Here we look at 14 crystals of space group P3m1 that contain nitrogen. Their minimum direct gaps were calculated with mBJ in VASP and are given in the table. The calculations start from structures that had already been relaxed with PBEsol. Note for the mean atomic mass: it comes from the formula alone, not from the calculations.

```
crystal    mean atomic mass (u)  minimum direct gap (eV)
GaIn5N6                    60.7                      1.0
GaIn3N4                    58.8                      1.1
AlIn3N4                    53.4                      1.3
Al2InBN4                   29.5                      1.9
LuCuIN                     94.9                      2.0
Y3GaN4                     49.1                      2.1
Al2GaInN4                  36.8                      2.1
YSc2Ga3N6                  39.3                      2.2
AlBPN                      20.7                      2.3
ScAl2InN4                  33.7                      2.5
YScInN3                    48.5                      2.9
ScGaN2                     35.7                      3.6
ScAlN2                     25.0                      3.9
Al4GaBN6                   22.7                      4.5
```

Crystals with a larger minimum direct gap mostly have a lower mean atomic mass. YScInN3 and Al2InBN4 go against this. Although YScInN3 has the larger minimum direct gap of the two, 2.9 eV against 1.9 eV, its mean atomic mass is higher, 48.5 u against 29.5 u.

The minimum direct gap spans from 1.0 eV for GaIn5N6 to 4.5 eV for Al4GaBN6. The mean minimum direct gap is 1.8 eV for the 7 crystals that contain indium and 2.9 eV for those that do not.

Whether all of these crystals can be made is not something these calculations can answer, and some of them have so far only been described on paper.